**Films with (11-20) faces that contain germanium and their calculated ionisation energy, mean nearest-neighbour distance, band gap and surface energy**

The table lists the ionisation energy, mean nearest-neighbour distance, band gap and surface energy of 7 films with (11-20) faces that contain germanium, as calculated with PBEsol in GPAW.

```
crystal            crystal structure    film  ionisation energy (eV)  mean nearest-neighbour distance (Å)  band gap (eV)  surface energy (J/m²)
LiGaGe(11-20)                 P6_3mc   4.2 Å                     3.7                               2.5350            0.2                    0.8
MgTiAu2Ge2(11-20)                R3m   4.3 Å                     4.6                               2.5173            0.2                    1.2
GeSe(11-20)                      R3m  21.5 Å                     4.7                               2.5848            0.4                    0.4
GeSn2Te2Se(11-20)               P3m1   8.5 Å                     4.6                               2.7723            0.5                    0.3
GeS(11-20)                       R3m   5.6 Å                     4.7                               2.3464            0.5                    0.4
Ge2TeSe(11-20)                   R3m   8.2 Å                     4.7                               2.6390            0.6                    0.3
MgGeSe3(11-20)                   R3c   9.9 Å                     5.2                               2.4353            0.9                    0.1
```

The 4 crystals that contain selenium have a mean band gap of 0.6 eV, while the others have a mean of 0.3 eV. The table shows a tendency for the surface energy to be lower in crystals whose band gap is larger.